## Calculated work function and density of states near the Fermi level for films that contain nickel

Each row of the table is one of 17 films that contain nickel, and the columns give the work function and density of states near the Fermi level. These numbers were not measured but calculated, with LDA in CP2K 2026.2. These calculations did not relax the structures themselves. The structures had already been relaxed with PBE.

| crystal | crystal structure | film | work function (eV) | DOS within 0.2 eV of the Fermi level (states/eV per atom) |
|---|---|---|---|---|
| Ga2Ni3Sn2(001) | C2/m | 14.7 Å | 4.477 | 0.41 |
| Ni2PI(010) | Cm | 3.7 Å | 4.867 | 0.44 |
| AlNiCu(110) | half-Heusler | 3.9 Å | 4.691 | 0.45 |
| CoNiSi4(11-20) | R-3m | 7.6 Å | 5.129 | 0.45 |
| CoNiB2(010) | Amm2 | 8.8 Å | 5.122 | 0.53 |
| CaNi2Si2(100) | I4/mmm | 6.0 Å | 3.989 | 0.56 |
| Ni2CuSn(001) | Cmcm | 4.3 Å | 4.830 | 0.63 |
| Ni2B(101) | I4/mcm | 8.1 Å | 5.062 | 0.64 |
| GaNi2Bi(100) | Pmn2_1 | 8.1 Å | 4.606 | 0.69 |
| InNi2Sb(100) | Pmn2_1 | 5.7 Å | 4.723 | 0.69 |
| TiNiSi(100) | Pnma | 9.2 Å | 4.798 | 0.72 |
| LaZnNi(10-10) | P-62m | 12.6 Å | 2.960 | 0.80 |
| InNiCu(11-20) | P3m1 | 4.3 Å | 4.693 | 0.80 |
| ZrNi(010) | Cmcm | 5.0 Å | 3.727 | 1.01 |
| VNi4Mo(110) | C2/m | 9.8 Å | 4.719 | 1.01 |
| Ni2SeS(11-20) | P-6m2 | 7.1 Å | 4.960 | 1.05 |
| VNi2(100) | Immm | 3.8 Å | 4.692 | 1.57 |

If we compare the work function with the density of states near the Fermi level, no clear pattern appears. Knowing one of them here does not tell us much about the other. The crystal with the largest work function is CoNiSi4(11-20) (5.129 eV), and the one with the smallest work function is LaZnNi(10-10) (2.960 eV). Looking only at the work function, we could hardly tell AlNiCu(110) (4.691 eV) from VNi4Mo(110) (4.719 eV). Their density of states near the Fermi level, however, is clearly different, with 0.45 states/eV per atom for AlNiCu(110) and 1.01 states/eV per atom for VNi4Mo(110).